**Crystals of space group P2_1/m that contain nitrogen: volume per atom, lattice parameter b and band gap**

This table lists the volume per atom, lattice parameter b and band gap of 18 crystals of space group P2_1/m that contain nitrogen. All values were calculated with PBE in VASP.

| crystal | volume per atom (Å³) | b (Å) | band gap (eV) |
|---|---|---|---|
| ZrHfTaN3 | 11.50 | 3.179 | 0.00 |
| Zr2HfN3 | 11.98 | 3.232 | 0.00 |
| ZrHfNbN3 | 11.54 | 3.181 | 0.00 |
| ZrHfRuN3 | 11.45 | 3.235 | 0.00 |
| HfTi2N3 | 10.36 | 3.084 | 0.00 |
| Ti3CN2 | 9.78 | 3.023 | 0.00 |
| Sc3AlN4 | 10.80 | 3.124 | 0.29 |
| Sc3InN4 | 11.91 | 3.239 | 0.86 |
| ScGaInN3 | 11.47 | 3.203 | 1.44 |
| Hf2GeN4 | 14.93 | 3.386 | 1.48 |
| SiGeSnN4 | 13.34 | 3.145 | 1.53 |
| ScAlInN3 | 11.03 | 3.154 | 1.72 |
| ZrSi2N4 | 12.62 | 3.073 | 1.95 |
| KH2N | 13.96 | 3.817 | 2.08 |
| HfSiGeN4 | 13.26 | 3.138 | 2.16 |
| BaTeCNCl | 28.46 | 4.657 | 2.68 |
| BaCSNCl | 24.27 | 4.647 | 4.14 |
| BaCNClO | 19.98 | 4.518 | 5.40 |

Of the crystals listed, BaTeCNCl has the largest volume per atom (28.46 Å³) and Ti3CN2 the smallest (9.78 Å³). Across the table, a larger volume per atom tends to go with a larger band gap. Compare Zr2HfN3 with ScAlInN3. Although Zr2HfN3 has the larger volume per atom (11.98 Å³, against 11.03 Å³), its band gap of 0.00 eV is smaller than the 1.72 eV of ScAlInN3. Compare ZrHfTaN3 with Sc3AlN4 as well: ZrHfTaN3 has the larger volume per atom of the two, 11.50 Å³ against 10.80 Å³, and still its band gap, 0.00 eV, is smaller than the 0.29 eV found for Sc3AlN4. Averaging the volume per atom over the 3 crystals that contain barium gives 24.24 Å³. The same average over the other crystals gives 12.00 Å³. Expect the PBE band gaps to be smaller than measured ones in most cases. Expect volumes from PBE to be slightly above measured ones, and densities slightly below.